### Elastic constant C44, bulk modulus, Debye temperature and band gap of crystals that contain bismuth

Using VASP 6.6.1 at the r2SCAN level, we calculated the elastic constant C44, bulk modulus, Debye temperature and band gap of 10 crystals that contain bismuth. The values are listed below.

| crystal | structure | C44 (GPa) | bulk modulus (GPa) | elastic Debye temperature (K) | band gap (eV) |
|---|---|---|---|---|---|
| Li6BiAs | P4/mmm | 49 | 35 | 340.9 | 0.86 |
| Al3GaBiAs3 | R3m | 33 | 64 | 311.5 | 0.00 |
| YNiBi | half-Heusler | 46 | 87 | 290.4 | 0.29 |
| LuNiBi | half-Heusler | 53 | 94 | 269.6 | 0.19 |
| In2BiP | P-4m2 | 26 | 48 | 197.4 | 0.00 |
| KMgBiH6 | P3m1 | 7 | 10 | 189.1 | 2.84 |
| SnBi | rock salt | 15 | 51 | 181.2 | 0.00 |
| In4GeBi2Te | I-42m | 24 | 39 | 172.8 | 0.00 |
| In2BiSb | P-4m2 | 25 | 40 | 172.1 | 0.00 |
| AlIn2Bi3 | P3m1 | 17 | 38 | 168.9 | 0.00 |

Crystals with a higher elastic constant C44 tend to have a higher Debye temperature as well, although the trend is not perfect. The trend does not hold everywhere. Compare In2BiSb and KMgBiH6, with an elastic constant C44 of 25 GPa and 7 GPa respectively. Although In2BiSb has the higher elastic constant C44, its Debye temperature of 172.1 K is lower than the 189.1 K found for KMgBiH6.

Another pair that breaks the pattern is LuNiBi and Al3GaBiAs3. Although LuNiBi has the higher elastic constant C44, at 53 GPa compared with 33 GPa, its Debye temperature of 269.6 K is lower than that of Al3GaBiAs3, which is 311.5 K. The highest Debye temperature here is that of Li6BiAs, 340.9 K, and the lowest is found for AlIn2Bi3, 168.9 K.

Bear in mind that these calculations say nothing about whether every crystal here can be synthesised. Some are known only as computed structures.